# Computed maximum zone-centre phonon frequency without LO shift, Debye temperature and elastic constant C33 for crystals of space group P4/mmm

The table below lists the maximum zone-centre phonon frequency without LO shift, Debye temperature and elastic constant C33 of 10 crystals of space group P4/mmm, as calculated with PBE in SIESTA 5.4.2.

| crystal | max. phonon at Γ, no LO shift (cm⁻¹) | elastic Debye temperature (K) | C33 (GPa) |
|---|---|---|---|
| Mg2AsH | 825.69 | 458 | 145.6 |
| CdCuO2 | 570.57 | 374 | 177.7 |
| LiAgO | 536.40 | 348 | 306.0 |
| TiAl6W | 364.55 | 551 | 261.7 |
| Li2MgSn | 348.21 | 308 | 33.3 |
| Li2MgBi | 319.66 | 273 | 51.3 |
| Mg4GeSn | 313.89 | 351 | 84.8 |
| SrPbO2 | 233.10 | 321 | 164.9 |
| NiRu | 231.30 | 478 | 325.0 |
| La2ZnAu | 134.67 | 181 | 65.9 |

The highest elastic constant C33 in the table belongs to NiRu (325.0 GPa), the lowest to Li2MgSn (33.3 GPa). On the whole, elastic constant C33 and Debye temperature move in the same direction across the table, although individual crystals depart from this. This does not hold for LiAgO and Mg2AsH. The elastic constant C33 is 306.0 GPa for LiAgO and 145.6 GPa for Mg2AsH, while the Debye temperature is 348 K and 458 K, so the Debye temperature of LiAgO is lower.